# Table of density of states near the Fermi level and defect formation energy for point defects in crystals that contain titanium

Each row is one of 16 point defects in crystals that contain titanium. The columns hold the density of states near the Fermi level and defect formation energy. We calculated them in Quantum ESPRESSO with PBE.

| crystal | crystal structure | defect | DOS within 0.4 eV of the Fermi level (states/eV per atom) | defect formation energy (eV) |
|---|---|---|---|---|
| HfTiC2 | R-3m | Ti vacancy, cell of 27 atoms | 0.285 | 8.9 |
| ZrTiSi2 | Pmn2_1 | Zr interstitial, cell of 33 atoms | 0.428 | 4.6 |
| TiMoN2 | P-3m1 | Ti-on-Mo antisite, +0.5% biaxial strain in the (0001) plane, cell of 36 atoms | 0.435 | −1.9 |
| Ti3CN2 | P-3m1 | C-on-N antisite, cell of 24 atoms | 0.344 | 1.5 |
| TiC | rock salt | C vacancy, cell of 31 atoms | 0.233 | −1.0 |
| TiVO4 | Cmmm | Ti-on-V antisite, +1% biaxial strain in the (001) plane, cell of 24 atoms | 0.333 | −2.1 |
| Ti3NbAl2C2 | P3m1 | Nb interstitial, cell of 33 atoms | 0.477 | 3.8 |
| Ti2C | Fd-3m | Ti vacancy, cell of 23 atoms | 0.717 | 3.8 |
| Ti3TaSi4 | Pmmm | Si vacancy (site 2 of 2), cell of 31 atoms | 0.677 | 2.0 |
| Ti3NbCN3 | R3m | Ti vacancy (site 1 of 3), cell of 31 atoms | 0.366 | 3.2 |
| Ti2AlCu | Pmmm | Cu vacancy, cell of 31 atoms | 1.040 | 2.0 |
| TiTaSi2 | R-3m | Ta-on-Ti antisite, cell of 28 atoms | 0.583 | 0.9 |
| Ti2NbMoN4 | P3m1 | Ti-on-Mo antisite, cell of 32 atoms | 0.518 | −2.6 |
| HfTi3CN3 | P4/mmm | Ti-on-Hf antisite, cell of 32 atoms | 0.389 | −0.2 |
| Ti2SiGe | P2/m | Si-on-Ge antisite, cell of 24 atoms | 0.662 | −0.1 |
| TiMoC | P3m1 | Mo vacancy, cell of 26 atoms | 0.622 | 4.0 |

The density of states near the Fermi level and the defect formation energy do not follow each other in any clear way in this set. The highest defect formation energy belongs to the Ti vacancy in HfTiC2 (8.9 eV). The lowest defect formation energy belongs to the Ti-on-Mo antisite in Ti2NbMoN4 (−2.6 eV). Among the crystals that contain carbon, 8 in all, the mean defect formation energy is 3.0 eV. Among the others it is 0.3 eV. The density of states near the Fermi level of the Zr interstitial in ZrTiSi2 is 0.428 states/eV per atom, that of the Ti-on-Mo antisite in TiMoN2 is 0.435 states/eV per atom. These are close. Yet the defect formation energy is 4.6 eV for the Zr interstitial in ZrTiSi2 and −1.9 eV for the Ti-on-Mo antisite in TiMoN2. The defect energies are for neutral defects, with atoms exchanged with the pure elements.